For 12 crystals of two elements, Fermi velocity and density of states near the Fermi level were calculated with r2SCAN+rVV10 using VASP 6.6.1. The results are given below. Structural relaxation was performed separately, with PBE. The mean atomic mass is not a calculated result. It follows directly from the chemical formula.

| crystal | mean Fermi velocity (×10⁵ m/s) | mean atomic mass (u) | DOS within 0.2 eV of the Fermi level (states/eV per atom) |
|---|---|---|---|
| CrN (WC type) | 3.337 | 33.0 | 0.700 |
| FePd (R-3m) | 3.970 | 81.1 | 0.852 |
| CoIr (R-3m) | 3.986 | 125.6 | 1.138 |
| TiW2 (Fmmm) | 4.606 | 138.5 | 0.943 |
| Ni3Sn (Fm-3m) | 4.738 | 73.7 | 0.702 |
| ScAg (CsCl type) | 5.162 | 76.4 | 0.731 |
| TaPd3 (I4/mmm) | 5.495 | 125.1 | 0.348 |
| Nb2Si (antifluorite) | 5.811 | 71.3 | 0.648 |
| RhTe2 (CdI2 type) | 6.170 | 119.4 | 0.537 |
| WN (WC type) | 7.249 | 98.9 | 0.497 |
| YCd3 (Fm-3m) | 9.006 | 106.5 | 0.306 |
| SiSn (I-4m2) | 12.830 | 73.4 | 0.384 |

In general, where the Fermi velocity is higher, the density of states near the Fermi level is lower. TiW2 and CrN deviate from this tendency. TiW2 has the higher Fermi velocity of the two (4.606 ×10⁵ m/s against 3.337 ×10⁵ m/s), yet its density of states near the Fermi level is higher than that of CrN (0.943 states/eV per atom against 0.700 states/eV per atom).